### Crystals of space group P1: band gap and effective hole mass

This table contains 17 crystals of space group P1. Their band gap and effective hole mass were computed with r2SCAN in VASP 6.6.1.

```
crystal	band gap (eV)	hole mass (mₑ)
CdHg5Te6	0.829	0.6
Mg4Si3GeN8	4.370	1.6
Be2SiSnSb2As2	0.404	0.2
In2CdSe3S	1.546	0.4
Al6GaBP8	1.664	0.4
TaNb5O15	3.060	2.0
Be2SiSnSbAs3	0.559	0.2
ZnCu2SiSe3S	1.342	0.5
Ba4Sn3PbS8	1.977	0.6
Ga3In3As5P	0.458	0.1
Zn4Sn4SbP7	0.716	0.2
Zn5CdW2N8	2.626	1.4
PbBiSbS3O3	0.795	1.4
Li4Mg2Sn2SeS7	2.926	0.9
CdHg5S6	1.580	1.5
CdHg5Se6	1.068	1.3
ZnCd5W2N8	1.625	1.3
```

A larger effective hole mass is in general accompanied by a larger band gap. One departure is seen for PbBiSbS3O3, whose effective hole mass of 1.4 mₑ is larger than the 0.4 mₑ of Al6GaBP8, while its band gap of 0.795 eV is smaller than the 1.664 eV of Al6GaBP8.